Band gaps for crystals that contain nitrogen

Calculated values of band gaps are reported here for 12 crystals that contain nitrogen. They were obtained with CP2K at the LDA level. The atomic positions and cell parameters used were those obtained from a previous r2SCAN+rVV10 relaxation. The mean atomic mass is fixed by the chemical formula and is therefore not a result of the calculations.

```
crystal    structure  band gap (eV)  mean atomic mass (u)
InBN2           P3m1          0.000                  38.4
InBN2           Pmm2          0.339                  38.4
InB2N3          Cmcm          0.793                  29.7
B2AsN           P3m1          0.000                  27.6
GaBN2           Pmm2          2.441                  27.1
GaB5AsN5        P3m1          0.000                  22.4
GaB2N3          Cmcm          2.398                  22.2
Al3B5P2N6       P3m1          0.196                  17.6
B2PN            C2/m          0.506                  16.7
AlBN2          P-62m          2.496                  16.5
AlBN2           C2/m          3.103                  16.5
AlB2N3          Cmcm          3.240                  15.1
```

In most cases, a crystal whose mean atomic mass is higher has a band gap that is smaller. The trend does not hold for InBN2 (Pmm2) and GaB5AsN5. The mean atomic mass is higher for InBN2 (Pmm2) (38.4 u) than for GaB5AsN5 (22.4 u), but the band gap of InBN2 (Pmm2), 0.339 eV, is larger than the 0.000 eV of GaB5AsN5. The band gap falls steadily on going down the group in the series AlB2N3 3.240 eV, GaB2N3 2.398 eV, InB2N3 0.793 eV. GaB5AsN5 and GaB2N3 have almost the same mean atomic mass (22.4 u and 22.2 u) but clearly different values of band gap (0.000 eV and 2.398 eV). The mean band gap is 2.259 eV for the 4 crystals that contain aluminium and 0.810 eV for those that do not.